## Calculated lattice parameter a and density of crystals with the fluorite structure

Calculations with CHGNet 0.3.0 in the chgnet package provided the lattice parameter a and density for the 9 crystals with the fluorite structure in the following table. No calculation is needed for the mean atomic mass, which is determined by the formula.

```
crystal  mean atomic mass (u)  a (Å)  density (g/cm³)
GaSn2                  102.38  6.910            6.184
PbF2                    81.73  6.002            7.534
CdF2                    50.14  5.494            6.023
HfO2                    70.16  5.072           10.717
TiH2                    16.63  4.418            3.842
SrCl2                   52.84  7.032            3.028
CaCl2                   36.99  6.754            2.393
BaF2                    58.44  6.271            4.721
PtSn2                  144.17  6.517           10.378
```

Crystals with a higher mean atomic mass mostly have a higher density as well. This does not hold for GaSn2 and HfO2. The mean atomic mass of GaSn2 is higher (102.38 u against 70.16 u), while its density is lower (6.184 g/cm³ against 10.717 g/cm³). Why is GaSn2 less dense than HfO2 despite heavier atoms? Each atom of GaSn2 takes up 27.49 Å³, against 10.87 Å³ in HfO2, and that accounts for the difference. At 10.717 g/cm³, the density of HfO2 is the highest in the table, while CaCl2 has the lowest, 2.393 g/cm³.